# Crystals of space group P3m1 that contain oxygen: mean nearest-neighbour distance and band gap

We report the mean nearest-neighbour distance and band gap of 10 crystals of space group P3m1 that contain oxygen. The values were obtained from PBE calculations in CP2K 2026.2. The calculations do not provide the mean atomic mass. It is obtained from the formula of each crystal.

| crystal | mean atomic mass (u) | mean nearest-neighbour distance (Å) | band gap (eV) |
|---|---|---|---|
| Hf2TiSnO8 | 54 | 1.879 | 3.8 |
| Ba2SO | 81 | 2.726 | 2.3 |
| CaTiSeO2 | 40 | 2.168 | 0.6 |
| LaTiAl2O6 | 34 | 2.049 | 0.0 |
| YAgTeO | 85 | 2.414 | 0.0 |
| LiNiSO | 28 | 2.138 | 0.0 |
| YCuTeO | 74 | 2.254 | 0.0 |
| AlWCO | 60 | 1.921 | 0.0 |
| YAuO2 | 79 | 2.325 | 0.0 |
| ZrHfSO | 79 | 2.441 | 0.0 |

The largest mean nearest-neighbour distance in the table belongs to Ba2SO, at 2.726 Å, and the smallest mean nearest-neighbour distance to Hf2TiSnO8, at 1.879 Å. A higher mean atomic mass generally goes with a larger mean nearest-neighbour distance, although not in every case. Hf2TiSnO8 and LiNiSO run against this tendency. Hf2TiSnO8 has the higher mean atomic mass of the two (54 u against 28 u), yet its mean nearest-neighbour distance is smaller (1.879 Å against 2.138 Å).